## Barium vacancies: maximum atomic spin moment, outward shift of the neighbours and maximum shift of a host atom

Calculated with PBE in VASP, the maximum atomic spin moment, outward shift of the neighbours and maximum shift of a host atom of 6 barium vacancies are summarized in the following table.

| crystal | crystal structure | defect | max. spin moment of an atom (μB) | mean outward shift of neighbours (Å) | max. shift of a host atom (Å) |
|---|---|---|---|---|---|
| Ba2MgReO6 | Fm-3m | Ba vacancy, cell of 29 atoms | 0.01 | 0.0 | 0.1 |
| BaTiO3 | R3m | Ba vacancy, +1.2% biaxial strain in the (0001) plane, cell of 34 atoms | 0.12 | 0.0 | 0.1 |
| BaS2 | C2/c | Ba vacancy, cell of 23 atoms | 0.12 | 0.1 | 0.2 |
| Ba2SnPbO6 | C2/m | Ba vacancy, cell of 29 atoms | 0.14 | 0.1 | 0.3 |
| Ba2TiPbO6 | P4mm | Ba vacancy, cell of 29 atoms | 0.16 | 0.1 | 0.2 |
| Ba2LuNbO6 | Fm-3m | Ba vacancy, cell of 29 atoms | 0.17 | 0.1 | 0.1 |

At 0.17 μB, the maximum atomic spin moment of the Ba vacancy in Ba2LuNbO6 is the largest in the table. That of the Ba vacancy in Ba2MgReO6, 0.01 μB, is the smallest. Crystals with a larger maximum atomic spin moment tend to have a larger outward shift of the neighbours as well.